Computed mean nearest-neighbour distance and surface energy across films that contain magnesium

For 8 films that contain magnesium, mean nearest-neighbour distance and surface energy were calculated with SevenNet 0.13.0 at the SevenNet-l3i5 level, and the results are collected below.

\begin{tabular}{lrrrr}
\hline
crystal & crystal structure & film & mean nearest-neighbour distance (Å) & surface energy (J/m²) \\
\hline
MgO(10-10) & wurtzite & 17.2 Å & 1.96 & 1.25 \\
Sr2MgWO6(100) & I4/m & 5.6 Å & 1.98 & 1.03 \\
Mg4VO5(001) & I4/m & 4.2 Å & 2.11 & 0.83 \\
Mg2Pt3O8(0001) & R-3m & 9.7 Å & 2.04 & 0.54 \\
Mg2SeS(11-20) & P3m1 & 6.2 Å & 2.45 & 0.53 \\
MgSi(010) & P-1 & 5.8 Å & 2.57 & 0.50 \\
Li4Mg2GaAu(11-20) & R3m & 11.5 Å & 2.73 & 0.49 \\
MgGaIn2(110) & I-4m2 & 8.8 Å & 3.08 & 0.36 \\
\hline
\end{tabular}

Among these crystals, MgO(10-10) has the highest surface energy (1.25 J/m²) and MgGaIn2(110) the lowest (0.36 J/m²). Crystals with a higher surface energy mostly have a smaller mean nearest-neighbour distance, though not in every case.

The trend does not hold for Mg4VO5(001) and Mg2Pt3O8(0001). Although Mg4VO5(001) has the higher surface energy (0.83 J/m² against 0.54 J/m²), its mean nearest-neighbour distance is larger: 2.11 Å against 2.04 Å. For the rest of the table the mean surface energy is 0.47 J/m², whereas the 4 crystals that contain oxygen average 0.91 J/m².